In this exercise we work with 7 crystals of space group P6_3/mmc that contain oxygen, whose band gaps were computed at the LDA (VWN) level in FLEUR MaX-R8.1. Before these calculations, all structures were relaxed with a different method, r2SCAN. The mean atomic mass is not a calculated result: it follows directly from the formula.

| crystal | mean atomic mass (u) | band gap (eV) |
|---|---|---|
| BaO | 76.7 | 2.03 |
| NaTaO2 | 59.0 | 1.38 |
| AlCuO2 | 30.6 | 2.00 |
| YCuO2 | 46.1 | 2.67 |
| Zr2CO | 52.6 | 0.00 |
| LiTaO2 | 55.0 | 1.87 |
| KTaO2 | 63.0 | 1.03 |

Plotted against each other, mean atomic mass and band gap would show no clear trend in this table. Consider the series LiTaO2 1.87 eV, NaTaO2 1.38 eV, KTaO2 1.03 eV. One element is replaced by the next heavier member of its group each time, and each step lowers the band gap. Reading down the column, YCuO2 has the largest band gap, 2.67 eV, and Zr2CO the smallest, 0.00 eV.